**Table of band gaps for crystals that contain barium**

This table holds band gaps for 11 crystals that contain barium. The values come from PBEsol calculations in GPAW with local orbitals. Before these calculations, each structure was relaxed with PBE. The column for mean atomic mass is derived from the formula alone.

```
crystal	band gap (eV)	mean atomic mass (u)
BaCNClO (P2_1/m)	5.2	43
BaCSNCl (P2_1/m)	4.2	46
BaTeCNCl (P2_1/m)	2.7	65
Ba2TiSnO6 (Fm-3m)	2.5	54
BaTa2Nb2O11 (R-3m)	2.2	54
BaNb2V2O11 (R-3m)	1.9	38
BaNb2P2O11 (R-3m)	1.7	35
BaSrTi2O6 (P4/mmm)	1.6	42
BaBeS4 (P2_1/c)	0.7	46
BaSn (Cmcm)	0.0	128
BaSrTi2Se6 (P4/mmm)	0.0	79
```

Knowing the mean atomic mass of a crystal in this table says little about its band gap. Mean band gap: 4.0 eV for the 3 crystals that contain chlorine, 1.3 eV for the rest.

Whether every crystal listed can be made is not settled by these calculations. Some are known only on paper.